### Calculated mean nearest-neighbour distance, surface energy, ionisation energy and electron affinity of films with (100) faces that contain oxygen

The table below contains 10 films with (100) faces that contain oxygen, together with their mean nearest-neighbour distance, surface energy, ionisation energy and electron affinity as calculated in VASP 6.6.1 with PBEsol.

```
crystal          crystal structure    film  mean nearest-neighbour distance (Å)  surface energy (J/m²)  ionisation energy (eV)  electron affinity (eV)
BeO(100)                  P4_2/mnm  11.5 Å                               1.5834                   1.00                    6.97                     1.1
LaScO3(100)                   Pnma   8.7 Å                               2.1093                   1.16                    5.70                     2.1
SrHfO3(100)                   Pnma   8.6 Å                               2.0970                   1.40                    5.87                     2.3
Li3Al2GaO6(100)               C2/m  13.0 Å                               1.8997                   2.12                    5.05                     2.6
ScGaO3(100)                   C2/m  12.5 Å                               1.8844                   0.61                    6.51                     3.0
Hf2N2O(100)                   C2/m   4.4 Å                               2.0299                   2.03                    4.84                     3.3
Mg3Zn2HgO6(100)                 C2   4.9 Å                               1.9082                   1.16                    5.76                     4.3
ZnO(100)                  P4_2/mnm  11.0 Å                               1.9051                   0.68                    5.72                     4.8
In2O3(100)                    Pbcn   4.0 Å                               2.1041                   1.22                    6.08                     5.1
SnSiO4(100)                    I-4   7.9 Å                               1.6844                   0.39                    8.42                     5.4
```

Of all crystals listed, Li3Al2GaO6(100) has the highest surface energy (2.12 J/m²), while SnSiO4(100) has the lowest (0.39 J/m²). On the whole, a higher ionisation energy goes together with a lower surface energy in this table. The tendency does not hold for every pair. For In2O3(100), the ionisation energy is higher than for ZnO(100) (6.08 eV and 5.72 eV), but the surface energy is higher (1.22 J/m² and 0.68 J/m²). A further exception is SrHfO3(100). Its ionisation energy of 5.87 eV is higher than the 5.70 eV of LaScO3(100), yet its surface energy, 1.40 J/m², is higher than that of LaScO3(100) (1.16 J/m²).